## Calculated values of Young's modulus, Debye temperature and bulk modulus for crystals of space group Cm

For 8 crystals of space group Cm, I calculated the Young's modulus, Debye temperature and bulk modulus with MACE-MPA-0 as implemented in MACE. The results are collected in the following table.

```
crystal,Young's modulus (GPa),elastic Debye temperature (K),bulk modulus (GPa)
MgCd4Te4S,34.80,166.78,36.64
In3SbAsP,53.05,209.74,50.43
AlGa2InS6,70.37,323.65,58.99
Ga3InP4,99.23,359.10,76.92
Zr5Se3S,101.14,300.49,81.99
Si11Ge,129.75,544.16,84.79
Zr3NbWMoN6,280.03,512.25,275.02
Ta3Nb4VC8,219.89,429.28,305.23
```

Si11Ge has the highest Debye temperature in the table, at 544.16 K, while the lowest Debye temperature, 166.78 K, belongs to MgCd4Te4S. As a rule, though with some exceptions, I find a higher Young's modulus for crystals whose Debye temperature is higher. For AlGa2InS6 and Zr5Se3S, the trend is reversed: AlGa2InS6 has the higher Debye temperature of the two (323.65 K and 300.49 K), but the Young's modulus of AlGa2InS6 (70.37 GPa) is lower than that of Zr5Se3S (101.14 GPa).